The table below lists the band gaps of 10 crystals that contain tin, as they were calculated with PBE+D3(BJ) in GPAW 26.7.0. The crystal structures had been relaxed beforehand with PBEsol. No calculation was needed for the mean atomic mass, which was obtained from the formula of each crystal.

\begin{tabular}{lrrr}
\hline
crystal & structure & mean atomic mass (u) & band gap (eV) \\
\hline
Si6GeSnO16 & C2/m & 26 & 3.24 \\
Cd4SiSnO8 & F-43m & 52 & 0.64 \\
SiGeSn2N4 & Pmc2\_1 & 49 & 0.62 \\
Cd2SnO4 & spinel & 58 & 0.23 \\
CdHgSnTe4 & I-4 & 135 & 0.18 \\
Cs3RbAu7Sn2 & R3m & 162 & 0.00 \\
Ge3Sn4Pb & Pm & 112 & 0.00 \\
CdSnP2 & P3m1 & 73 & 0.00 \\
Cs2Rb2Au7Sn2 & R3m & 158 & 0.00 \\
GaAgSn & I4mm & 99 & 0.00 \\
\hline
\end{tabular}

For the 3 crystals that contain silicon, the mean band gap was 1.50 eV. For the rest of the table it was 0.06 eV. As a tendency, the band gap decreased across the table as the mean atomic mass increased. This did not hold for CdHgSnTe4 and CdSnP2. The mean atomic mass of CdHgSnTe4 was higher (135 u against 73 u), while its band gap was larger (0.18 eV against 0.00 eV).